Listed here are 10 crystals of space group P6_3/mmc that contain antimony with their formation energy and volume per atom, calculated at the MACE-MPA-0 level using MACE 0.3.16. The column of mean atomic masses is derived from the formulas alone.

```
crystal   mean atomic mass (u)  formation energy (eV/atom)  volume per atom (Å³)
Ta2Sb                      161                        0.21                 18.98
EuPdSb                     127                       -0.95                 25.45
PdSb                       114                       -0.21                 24.94
HfNi2Sb                    104                       -0.54                 15.89
Ni2SbTe2                    99                       -0.29                 21.84
PbSbO2                      90                       -0.91                 19.13
CrSb                        87                        0.42                 26.23
TiCuSb                      78                       -0.20                 16.75
Ni3Sb                       74                       -0.13                 12.94
Na3Sb                       48                       -0.43                 29.32
```

The volume per atom is largest for Na3Sb and smallest for Ni3Sb, with values of 29.32 Å³ and 12.94 Å³. I find no clear connection between the formation energy and the volume per atom of these crystals. The mean volume per atom is 16.89 Å³ for the 3 crystals that contain nickel and 22.97 Å³ for the others.